The density and band gap of 17 crystals of space group Immm that contain oxygen were calculated with r2SCAN, using VASP, and are collected in the table. The mean atomic mass follows from the formula alone and was not calculated.

```json
[
  {"crystal": "TiSi3O8", "mean atomic mass (u)": 21.68, "density (g/cm³)": 4.3, "band gap (eV)": 2.253},
  {"crystal": "TaAl2N3O", "mean atomic mass (u)": 41.85, "density (g/cm³)": 5.8, "band gap (eV)": 0.000},
  {"crystal": "Sr2PdO3", "mean atomic mass (u)": 54.94, "density (g/cm³)": 6.0, "band gap (eV)": 0.532},
  {"crystal": "TiNb3O8", "mean atomic mass (u)": 37.88, "density (g/cm³)": 5.5, "band gap (eV)": 0.000},
  {"crystal": "ZrSn3O8", "mean atomic mass (u)": 47.95, "density (g/cm³)": 6.4, "band gap (eV)": 2.484},
  {"crystal": "HfTi2SiO8", "mean atomic mass (u)": 35.86, "density (g/cm³)": 5.8, "band gap (eV)": 2.308},
  {"crystal": "Nb3VO8", "mean atomic mass (u)": 38.14, "density (g/cm³)": 5.5, "band gap (eV)": 0.000},
  {"crystal": "Ba2PdO3", "mean atomic mass (u)": 71.51, "density (g/cm³)": 6.8, "band gap (eV)": 0.268},
  {"crystal": "Nb3RuO8", "mean atomic mass (u)": 42.32, "density (g/cm³)": 6.1, "band gap (eV)": 0.000},
  {"crystal": "Ca2PdO3", "mean atomic mass (u)": 39.10, "density (g/cm³)": 4.9, "band gap (eV)": 0.453},
  {"crystal": "W3SiO8", "mean atomic mass (u)": 58.97, "density (g/cm³)": 9.6, "band gap (eV)": 0.000},
  {"crystal": "TiTa2NbO8", "mean atomic mass (u)": 52.56, "density (g/cm³)": 7.6, "band gap (eV)": 0.000},
  {"crystal": "Sr3Cd2O5", "mean atomic mass (u)": 56.77, "density (g/cm³)": 5.8, "band gap (eV)": 0.237},
  {"crystal": "Hf2GeO6", "mean atomic mass (u)": 58.40, "density (g/cm³)": 9.6, "band gap (eV)": 1.351},
  {"crystal": "NbV2SnO8", "mean atomic mass (u)": 36.79, "density (g/cm³)": 5.6, "band gap (eV)": 0.000},
  {"crystal": "TaBi2SbO8", "mean atomic mass (u)": 70.72, "density (g/cm³)": 8.2, "band gap (eV)": 0.682},
  {"crystal": "Mg3Zn2O5", "mean atomic mass (u)": 28.37, "density (g/cm³)": 5.0, "band gap (eV)": 3.381}
]
```

Replacing one element by its heavier group homologue, as in Ca2PdO3 0.453 eV, Sr2PdO3 0.532 eV, Ba2PdO3 0.268 eV, changes the band gap in no single direction. In this set, band gap and mean atomic mass do not appear to be related in any clear way.